Values of maximum atomic spin moment and volume per atom for 7 crystals that contain titanium. They were calculated in VASP with rev-vdW-DF2.

```
crystal     structure  max. spin moment of an atom (μB)  volume per atom (Å³)
HfTiVTe2S4         Cm                               1.5                 22.30
TiMnBr2O2        Pmm2                               4.3                 18.65
TiCrS4           P2/m                               2.2                 17.63
TiCl3           P-31m                               0.8                 22.33
ZrTiCl6         P-31m                               0.5                 24.92
MgTiGe2Te5       P3m1                               0.2                 27.59
TiMnS2Br2        Pmm2                               3.7                 21.81
```

There is a tendency here. Crystals with a larger volume per atom usually have a smaller maximum atomic spin moment. An example that breaks the trend is TiMnBr2O2, whose volume per atom of 18.65 Å³ is larger than the 17.63 Å³ of TiCrS4, but whose maximum atomic spin moment of 4.3 μB is larger than the 2.2 μB of TiCrS4. The maximum atomic spin moment of TiMnBr2O2 is 4.3 μB, the largest here. The maximum atomic spin moment of MgTiGe2Te5 is 0.2 μB, the smallest here.